We calculated the substitution energy and change in volume per atom of 6 arsenic-doped crystals that contain carbon with HSE06, using the unnamed code. The table collects the results.

```
crystal	crystal structure	defect	substitution energy (eV)	change in volume (%)
AgBC4N4	P-43m	As-doped, cell of 40 atoms	2.28	3.106
TaC	rock salt	As-doped, cell of 54 atoms	5.23	0.092
Hf8CN4	R-3m	As-doped, cell of 26 atoms	3.92	4.518
Nb2WSi3C6	P3m1	As-doped, cell of 48 atoms	2.06	2.769
ZnCN2	I-42d	As-doped, cell of 32 atoms	2.24	5.127
Si4GeC2	R3m	As-doped, cell of 42 atoms	0.04	0.198
```

Sorting by change in volume per atom does not bring the substitution energy into any clear order. Averaged over the 3 crystals that contain nitrogen, the change in volume per atom is 4.250 %. Over the remaining ones it is 1.020 %. All defects here are neutral. Their energies assume atoms are exchanged with the pure elements.